### Calculated gap between filled and empty levels, maximum shift of a host atom and defect formation energy of point defects in crystals that contain silicon

For 9 point defects in crystals that contain silicon, the gap between filled and empty levels, maximum shift of a host atom and defect formation energy were calculated with PBE, using GPAW, and are summarised in the table.

```
crystal     crystal structure                                                                        defect  gap between filled and empty levels (eV)  max. shift of a host atom (Å)  defect formation energy (eV)
GeSiC2                  P-4m2                                            Si-on-C antisite, cell of 32 atoms                                     0.852                           0.25                         2.995
Si4Ge3                     Cm                             Si-on-Ge antisite (site 1 of 6), cell of 28 atoms                                     0.566                           0.05                         0.042
SiGe                     Imm2  Ge-on-Si antisite, −1.2% biaxial strain in the (110) plane, cell of 32 atoms                                     0.445                           0.04                        −0.085
Si2Ge                      Cm                             Si-on-Ge antisite (site 3 of 4), cell of 36 atoms                                     0.434                           0.05                        −0.126
SiC                     I-4m2   Si-on-C antisite, −1.2% biaxial strain in the (001) plane, cell of 32 atoms                                     0.356                           0.26                         3.993
Si6Ge5Sn                 P3m1                                             Sn interstitial, cell of 37 atoms                                     0.000                           2.34                         2.777
Si2Ge3SnN8                 Pm                                    Si vacancy (site 1 of 2), cell of 27 atoms                                     0.000                           0.33                        10.654
SiGe3                    P3m1                                    Ge vacancy (site 5 of 6), cell of 31 atoms                                     0.000                           0.33                         2.151
MoSi2                  P6_222                                                  Si vacancy, cell of 26 atoms                                     0.000                           0.18                         1.643
```

Crystals with a larger maximum shift of a host atom tend to have a smaller gap between filled and empty levels, though not without exceptions. One departure from this is found for the Si-on-C antisite in GeSiC2 compared with the Si-on-Ge antisite in Si2Ge. The maximum shift of a host atom is larger for the Si-on-C antisite in GeSiC2 (0.25 Å against 0.05 Å), but the gap between filled and empty levels is larger (0.852 eV against 0.434 eV).